**Computed formation energy, bulk modulus, mean nearest-neighbour distance and density for a set of crystals of space group Pm-3m**

Calculated values (PBE, the unnamed code) of the formation energy, bulk modulus, mean nearest-neighbour distance and density are tabulated for 9 crystals of space group Pm-3m.

| crystal | formation energy (eV/atom) | bulk modulus (GPa) | mean nearest-neighbour distance (Å) | density (g/cm³) |
|---|---|---|---|---|
| Sn4AsP3 | -0.0174 | 71.3 | 2.8253 | 5.9 |
| Mn3GaC | -0.1643 | 213.3 | 2.0608 | 7.4 |
| MgZn3Se4 | -0.6011 | 67.4 | 2.7035 | 5.6 |
| ZnCd3O4 | -1.0070 | 132.7 | 2.3412 | 7.5 |
| Zr4C3N | -1.1682 | 231.3 | 2.3402 | 6.7 |
| Lu3InS4 | -1.4325 | 81.4 | 2.7540 | 7.6 |
| Sc4Se3S | -1.6508 | 86.0 | 2.7076 | 4.7 |
| Lu4SeS3 | -1.7245 | 97.1 | 2.7258 | 9.0 |
| Sc3HfN4 | -1.9140 | 219.2 | 2.2562 | 6.7 |

The mean nearest-neighbour distance and the bulk modulus tend to move in opposite directions. Against the tendency, the bulk modulus of Zr4C3N is higher than that of Mn3GaC (231.3 GPa against 213.3 GPa), although Zr4C3N has the larger mean nearest-neighbour distance (2.3402 Å against 2.0608 Å). Lu3InS4 and MgZn3Se4 likewise depart from the tendency. The mean nearest-neighbour distance of Lu3InS4 is larger (2.7540 Å against 2.7035 Å), but its bulk modulus, at 81.4 GPa, is higher than the 67.4 GPa of MgZn3Se4. The mean nearest-neighbour distance of ZnCd3O4 (2.3412 Å) is close to that of Zr4C3N (2.3402 Å). Their bulk moduli, 132.7 GPa and 231.3 GPa, differ clearly.